Listed here are 9 crystals of space group I-42d with their formation energy and band gap, calculated with PBE in VASP 6.6.1. The mean atomic mass needs no calculation. It follows from the formula.

```
crystal	formation energy (eV/atom)	band gap (eV)	mean atomic mass (u)
RbPH2O4	-1.85	5.382	22.81
SiGe2Pb	0.17	0.000	95.14
KCoO2	-1.24	0.000	32.51
SiTe2	-0.05	1.069	94.43
SnSe2	-0.31	1.304	92.22
BeGeAs2	-0.17	0.624	57.87
ZnSnSb2	-0.06	0.000	106.90
Zr2SiN4	-1.32	1.419	38.08
ScCuSe2	-0.97	1.117	66.61
```

The band gap tends to be smaller in crystals whose formation energy is higher. For SiTe2 and KCoO2 the order is not as expected. SiTe2 has a higher formation energy (-0.05 eV/atom against -1.24 eV/atom) and a larger band gap (1.069 eV against 0.000 eV). Calculated with PBE, band gaps are usually smaller than in measurements.